Using VASP 6.6.1 with PBEsol, I obtained density, net spin moment per atom and formation energy for 14 crystals that contain oxygen. These are listed in the table. The column with the mean atomic mass comes from the formulas, not from the calculations.

| crystal | structure | mean atomic mass (u) | density (g/cm³) | net moment per atom (μB) | formation energy (eV/atom) |
|---|---|---|---|---|---|
| Zn2CuO3 | Cm | 40 | 5.769 | 0.1 | -1.108 |
| V3O4 | Fd-3m | 31 | 5.089 | 0.6 | -2.120 |
| NbFeIr2O8 | Imm2 | 55 | 8.814 | 0.1 | -1.488 |
| Li2CoNiO4 | I-4m2 | 24 | 5.092 | 0.1 | -1.410 |
| HfTi2VO8 | Cmm2 | 38 | 5.868 | 0.1 | -3.046 |
| MnCdO2 | P3m1 | 50 | 5.685 | 1.2 | -1.112 |
| Mn3WO6 | R-3 | 44 | 6.379 | 1.5 | -1.684 |
| CaNd2FeO6 | R-3 | 48 | 6.452 | 0.8 | -2.703 |
| Ni2CuO3 | C2/m | 38 | 7.118 | 0.1 | -0.622 |
| SrGdCuO4 | I4mm | 53 | 7.183 | 1.0 | -2.319 |
| Hf2TaVO8 | Cmm2 | 60 | 8.517 | 0.2 | -3.125 |
| Ca3Mn2O8 | R-3m | 28 | 3.740 | 0.3 | -2.344 |
| BaFe2SnO6 | P4/mmm | 46 | 6.863 | 0.6 | -1.612 |
| Ba2MnCoO6 | P4/mmm | 48 | 6.885 | 0.5 | -2.026 |

- I see no clear relation between the formation energy and the net spin moment per atom in this table.
- The largest value of formation energy in this set, -0.622 eV/atom, is that of Ni2CuO3. The smallest, -3.125 eV/atom, is that of Hf2TaVO8.
- I obtain almost equal formation energies for SrGdCuO4 and Ca3Mn2O8, -2.319 eV/atom and -2.344 eV/atom, yet a net spin moment per atom of 1.0 μB for SrGdCuO4 and 0.3 μB for Ca3Mn2O8.
- For the 3 crystals that contain vanadium, the formation energy averages -2.764 eV/atom. For all other crystals in the table it averages -1.675 eV/atom.